Effective hole mass, effective electron mass and minimum direct gap for crystals that contain selenium

For this exercise, 11 crystals that contain selenium were calculated with vdW-DF-C09 in SIESTA 5.4.2, and the table gives their effective hole mass, effective electron mass and minimum direct gap. The structures were not relaxed with the same method: that step was done earlier with PBE+D3(BJ). No calculation is needed for the mean atomic mass, which is determined by the formula alone.

| crystal | structure | hole mass (mₑ) | electron mass (mₑ) | mean atomic mass (u) | minimum direct gap (eV) |
|---|---|---|---|---|---|
| WMoSe2S2 | P3m1 | 0.77 | 0.55 | 84 | 1.488 |
| WMoSe3S | P3m1 | 0.86 | 0.61 | 91 | 1.324 |
| W4Se7S | P3m1 | 0.90 | 0.49 | 110 | 1.194 |
| Mo4Se7S | P3m1 | 1.02 | 0.58 | 81 | 1.090 |
| WSeS | P-3m1 | 0.69 | 0.44 | 98 | 1.074 |
| Mo2TeSe3 | P3m1 | 1.12 | 0.54 | 93 | 1.063 |
| Zr2SeS3 | P3m1 | 0.30 | 0.62 | 60 | 1.001 |
| Sn4Se5S3 | P3m1 | 0.70 | 0.30 | 80 | 0.796 |
| GeSn3Se4S4 | P3m1 | 0.71 | 0.48 | 73 | 0.579 |
| Ga8TeSe7 | P3m1 | 0.27 | 0.09 | 77 | 0.525 |
| In2SeS | P3m1 | 0.15 | 0.09 | 85 | 0.458 |

- WMoSe2S2 and Mo2TeSe3 have nearly the same effective electron mass (0.55 mₑ and 0.54 mₑ), but clearly different minimum direct gaps (1.488 eV and 1.063 eV).
- If we order the crystals by effective electron mass, the minimum direct gap mostly increases along the list as well.
- Not every pair follows this. Although Zr2SeS3 has a larger effective electron mass than W4Se7S (0.62 mₑ against 0.49 mₑ), its minimum direct gap is smaller (1.001 eV against 1.194 eV).
- Of the crystals in the table, 4 contain molybdenum. Their mean effective electron mass is 0.57 mₑ, compared with 0.36 mₑ for all the others.